Here we have calculated the distance to the site's neighbours and change in volume per atom for 8 point defects in crystals that contain iron, using PBE as the method and Quantum ESPRESSO as the program, and collected the results in a table.

```
crystal     crystal structure                      defect  mean distance to neighbours (Å)  change in volume (%)
Fe3Co                  P4/mmm                      25% Pd                           2.5647                 3.294
FeNiSi4                  R-3m  Cu-doped, cell of 24 atoms                           2.4054                 1.358
FeNiB2                   Amm2  Cu-doped, cell of 24 atoms                           2.2229                 0.903
FeNi3              Cu3Au type                      25% Zn                           2.5311                 0.499
Zr2FeCo3                 R-3m                      25% Na                           2.9200                 0.470
AlFeNiRu                F-43m  Ir-doped, cell of 32 atoms                           2.5585                 0.229
Zr2FeRuSe2                R3m                      25% As                           2.7979                 0.136
BaFeF4                 Cmc2_1  Ni-doped, cell of 24 atoms                           2.1299                −0.436
```

- Reading down the column, we find that the distance to the site's neighbours is largest for Zr2FeCo3 with 25% Na, at 2.9200 Å, and smallest for Ni-doped BaFeF4, at 2.1299 Å.
- Knowing the distance to the site's neighbours of a crystal in this table does not tell us much about its change in volume per atom, since the two show no clear relation here.
- Fe3Co with 25% Pd and Ir-doped AlFeNiRu are close in distance to the site's neighbours, at 2.5647 Å and 2.5585 Å, but they differ clearly in change in volume per atom, which is 3.294 % for Fe3Co with 25% Pd and 0.229 % for Ir-doped AlFeNiRu.